# Crystals of the NiAs type: density of states near the Fermi level and degree of spin polarisation near the Fermi level

Listed are 8 crystals of the NiAs type and their density of states near the Fermi level and degree of spin polarisation near the Fermi level. The calculations used PBEsol and were carried out in the unnamed code. No calculation lies behind the mean atomic mass. It follows directly from the formula.

```
crystal  DOS within 0.2 eV of the Fermi level (states/eV per atom)  degree of spin polarisation (%)  mean atomic mass (u)
CrS                                                            0.7                                0                  42.0
MnAs                                                           0.7                               16                  64.9
CrSb                                                           0.6                               23                  86.9
MnTe                                                           1.0                               33                  91.3
CrTe                                                           0.7                               43                  89.8
SmGd                                                           4.8                               54                 153.8
SmY                                                            4.4                               65                 119.6
NdSm                                                           6.9                               83                 147.3
```

The degree of spin polarisation near the Fermi level mostly follows the mean atomic mass. A higher mean atomic mass usually comes with a higher degree of spin polarisation near the Fermi level. MnTe and CrTe go against this. Although MnTe has the higher mean atomic mass of the two (91.3 u and 89.8 u), its degree of spin polarisation near the Fermi level of 33 % is lower than the 43 % of CrTe. Taken as a group, the 3 crystals that contain samarium have a mean degree of spin polarisation near the Fermi level of 67 %. The remaining crystals have a mean of 23 %. The degree of spin polarisation near the Fermi level ranges from 0 % for CrS to 83 % for NdSm.